**Crystals that contain selenium, band gaps from calculation**

We report calculated band gaps for 10 crystals that contain selenium. Calculations used PBE in ABINIT. Structural relaxation was performed with PBEsol before the property calculations. Mean atomic mass is determined by the formula and was not computed.

```
crystal      structure  band gap (eV)  mean atomic mass (u)
Mg4TeSe3         P-43m            2.2                 57.72
ZnBeTeSe          P3m1            1.3                 70.24
Cd5SeS4          I-4m2            1.0                 76.93
ZrSe2         P4_2/nmc            0.4                 83.06
Zr3TiSe8         P-43m            0.3                 79.44
Bi4Se3            R-3m            0.0                153.26
Pt3Te2Se2S2         P1            0.0                118.06
ZnCdTeSe          P3m1            0.0                 96.09
InAgSe2           R-3m            0.0                 95.16
Cu3Se2            P4mm            0.0                 69.72
```

In most cases the band gap is smaller where the mean atomic mass is higher. ZrSe2 deviates from this trend: its mean atomic mass (83.06 u) exceeds that of Cu3Se2 (69.72 u), yet its band gap (0.4 eV) is larger than that of Cu3Se2 (0.0 eV). Such calculations give no indication of whether every crystal here can be made. Some are hypothetical.